**Current results on band gaps for crystals of space group Pmmn that contain oxygen**

The table below lists the band gaps I have calculated so far for 6 crystals of space group Pmmn that contain oxygen, using HSE06@PBE in GPAW. I did not relax the structures in this step. They come from an earlier relaxation with PBE. The mean atomic mass in the table is not a calculated result. It follows directly from the formula of each crystal.

| crystal | band gap (eV) | mean atomic mass (u) |
|---|---|---|
| ZrHfO4 | 6.213 | 55.6 |
| CsNa2BO3 | 4.978 | 34.0 |
| Nb2O5 | 4.388 | 38.0 |
| Ta2O5 | 4.090 | 63.1 |
| MgZnO2 | 3.673 | 30.4 |
| HfGeO4 | 3.163 | 52.5 |

ZrHfO4 comes out with the largest band gap in the table, 6.213 eV, while the smallest band gap, 3.163 eV, belongs to HfGeO4. I looked for a trend between band gap and mean atomic mass but found none that is clear in these data.